**Calculated bulk modulus and density of states near the Fermi level of crystals of two elements**

We calculated the bulk modulus and density of states near the Fermi level for 10 crystals of two elements with PW91 in SIESTA 5.4.2. The results are given in the table.

| crystal | structure | bulk modulus (GPa) | DOS within 0.2 eV of the Fermi level (states/eV per atom) |
|---|---|---|---|
| Li2In | Cmcm | 28.9 | 0.28 |
| Li2Al | Cmcm | 36.0 | 0.26 |
| LiHg | CsCl type | 41.4 | 0.29 |
| YIn3 | Cu3Au type | 54.5 | 0.46 |
| Au5Sb | R32 | 136.2 | 0.33 |
| CoSi2 | fluorite | 169.2 | 0.36 |
| AgPt3 | Cu3Au type | 196.4 | 0.96 |
| TaCo3 | Cu3Au type | 253.9 | 1.03 |
| TaRu3 | Cu3Au type | 286.6 | 1.15 |
| TaIr3 | Cu3Au type | 324.4 | 0.38 |

At one end of the range stood TaRu3, with a density of states near the Fermi level of 1.15 states/eV per atom, the highest density of states near the Fermi level in the table. At the other end stood Li2Al, with 0.26 states/eV per atom. The table showed a tendency for the density of states near the Fermi level to be higher in crystals whose bulk modulus was higher. This did not hold for CoSi2 and YIn3. Although the bulk modulus was higher for CoSi2 (169.2 GPa) than for YIn3 (54.5 GPa), the density of states near the Fermi level of CoSi2 (0.36 states/eV per atom) was lower than that of YIn3 (0.46 states/eV per atom). The 3 crystals that contain tantalum had a mean density of states near the Fermi level of 0.85 states/eV per atom, against 0.42 states/eV per atom for the rest.